A comparison of shear modulus, mean nearest-neighbour distance and longitudinal speed of sound in crystals of space group Cm

The 9 crystals of space group Cm considered here were each calculated with GFN1-xTB, using tblite, and their shear modulus, mean nearest-neighbour distance and longitudinal speed of sound are collected in the table.

```
crystal      shear modulus (GPa)  mean nearest-neighbour distance (Å)  longitudinal speed of sound (km/s)
Ge3Sn                       28.9                                2.503                                4.46
AlGa6Sb2As5                 26.6                                2.496                                4.27
Al2Ga2SbAs3                 24.2                                2.462                                4.44
Ga4In2As3P3                 31.0                                2.452                                4.74
Al2GaAs3                    28.6                                2.428                                4.85
Al2Ga3InP6                  36.2                                2.414                                5.86
Al8GaInP10                  34.9                                2.409                                6.59
Al2Ga2InP5                  36.3                                2.407                                5.92
Al5As4P                     30.0                                2.395                                5.49
```

A positive relation between longitudinal speed of sound and shear modulus is apparent. Crystals whose longitudinal speed of sound is higher generally have a higher shear modulus, though not in every case. One departure from the trend concerns Al2Ga2SbAs3 and AlGa6Sb2As5. With 4.44 km/s against 4.27 km/s, Al2Ga2SbAs3 has the higher longitudinal speed of sound, but its shear modulus (24.2 GPa) is lower than that of AlGa6Sb2As5 (26.6 GPa).